# Calculated elastic constant C12 and lattice parameter c of crystals with the wurtzite structure

Calculated values of the elastic constant C12 and lattice parameter c are reported for 16 crystals with the wurtzite structure. MACE was used throughout, with MACE-MPA-0 as the method.

```
crystal  C12 (GPa)  c (Å)
BP           93.77   5.33
ZnS          54.41   6.31
BAs         114.09   5.64
ZnO         111.56   5.32
CdO          90.01   5.80
BeSe         57.81   6.05
GaN         102.94   5.25
InN          87.87   5.79
ZnSe         46.45   6.65
InBi         26.66   7.90
InAs         43.92   7.18
GaSb         35.66   7.13
CuCl         30.64   6.38
GeSn         41.52   7.11
SiGe         52.43   6.51
AlSb         39.18   7.17
```

Crystals with a larger lattice parameter c tend to have a lower elastic constant C12. This tendency does not hold for InAs and CuCl. Although InAs has the larger lattice parameter c of the two (7.18 Å against 6.38 Å), its elastic constant C12, 43.92 GPa, is higher than that of CuCl, 30.64 GPa.

Likewise, BAs has a larger lattice parameter c than GaN (5.64 Å and 5.25 Å, respectively), yet the elastic constant C12 of BAs is higher (114.09 GPa compared with 102.94 GPa). In the series ZnO 111.56 GPa, ZnS 54.41 GPa, ZnSe 46.45 GPa, only one element changes, moving down a group of the periodic table, and the elastic constant C12 decreases at each step.